The table below lists mean nearest-neighbour distance, surface energy and density of states near the Fermi level for 14 films with (001) faces that contain palladium. All values were calculated with PBE in Quantum ESPRESSO.

| crystal | crystal structure | film | mean nearest-neighbour distance (Å) | surface energy (J/m²) | DOS within 0.2 eV of the Fermi level (states/eV per atom) |
|---|---|---|---|---|---|
| CoPdSi2(001) | P2_1 | 9.3 Å | 2.35 | 1.165 | 0.59 |
| PdSe2(001) | Pa-3 | 9.4 Å | 2.47 | 0.209 | 0.41 |
| PdBi2(001) | C2/m | 16.8 Å | 2.85 | 0.409 | 0.51 |
| Pd(001) | fcc | 3.9 Å | 2.75 | 1.565 | 2.18 |
| TiPd(001) | Pmma | 9.8 Å | 2.71 | 1.712 | 1.21 |
| PdGe(001) | Pnma | 9.5 Å | 2.52 | 1.194 | 0.51 |
| Pd2Pt(001) | I4/mmm | 5.9 Å | 2.77 | 1.583 | 2.27 |
| NiPdGe(001) | P4/nmm | 12.6 Å | 2.45 | 1.033 | 0.19 |
| Pd2SiGe(001) | P2_1/m | 12.6 Å | 2.47 | 1.122 | 0.42 |
| PdSi(001) | P2_13 | 9.8 Å | 2.49 | 0.600 | 0.38 |
| NbPdSi(001) | Pnma | 11.2 Å | 2.53 | 2.192 | 0.70 |
| Ni3Pd2(001) | Immm | 20.3 Å | 2.50 | 1.560 | 1.71 |
| PdSbTe(001) | P2_13 | 13.3 Å | 2.70 | 0.397 | 0.45 |
| CoPd(001) | Fd-3m | 5.6 Å | 2.47 | 1.735 | 1.43 |

Crystals with a higher density of states near the Fermi level mostly have a higher surface energy as well. It is a tendency, not a strict rule. Against this, Pd(001) has a higher density of states near the Fermi level than NbPdSi(001) (2.18 states/eV per atom against 0.70 states/eV per atom). Its surface energy, 1.565 J/m², is lower than that of NbPdSi(001), 2.192 J/m². For the 3 crystals that contain germanium, I get a mean density of states near the Fermi level of 0.37 states/eV per atom. The remaining ones give 1.08 states/eV per atom. Pd2Pt(001) has the highest density of states near the Fermi level in the table, at 2.27 states/eV per atom. NiPdGe(001) has the lowest, at 0.19 states/eV per atom.